**Calculated mean nearest-neighbour distance and ionisation energy of films that contain molybdenum**

The table lists the mean nearest-neighbour distance and ionisation energy of 11 films that contain molybdenum. All values were calculated with PBEsol in GPAW.

\begin{tabular}{lrrrr}
\hline
crystal & crystal structure & film & mean nearest-neighbour distance (Å) & ionisation energy (eV) \\
\hline
RbMo3Te3(0001) & P6\_3/m & 4.6 Å & 2.773 & 4.5 \\
InMo3Te3(0001) & P6\_3/m & 9.1 Å & 2.744 & 4.5 \\
NaMo3Se3(0001) & P6\_3/m & 8.9 Å & 2.619 & 4.5 \\
ReMoTe2S2(110) & Imm2 & 10.0 Å & 2.449 & 4.7 \\
BaMoS4(001) & I4\_1/a & 4.1 Å & 2.344 & 5.8 \\
CoMoSi(110) & half-Heusler & 7.8 Å & 2.304 & 4.9 \\
Ba2CaMoO6(110) & Fm-3m & 11.8 Å & 2.111 & 5.0 \\
NaMoF6(001) & Fm-3m & 4.2 Å & 1.927 & 5.2 \\
MoSiC2(11-20) & P6\_3mc & 6.2 Å & 1.870 & 4.8 \\
CaMoO4(001) & I4\_1/a & 8.5 Å & 1.865 & 7.4 \\
MoSi3C4(11-20) & P3m1 & 4.6 Å & 1.839 & 5.2 \\
\hline
\end{tabular}

A higher ionisation energy usually means a smaller mean nearest-neighbour distance in this table. The link is a tendency, not an exact one. BaMoS4(001) and MoSiC2(11-20) do not fit the tendency. BaMoS4(001) has a higher ionisation energy (5.8 eV, against 4.8 eV for MoSiC2(11-20)). Its mean nearest-neighbour distance is larger all the same (2.344 Å, against 1.870 Å). The mean ionisation energy is 4.6 eV for the 3 crystals that contain tellurium. It is 5.3 eV for the others.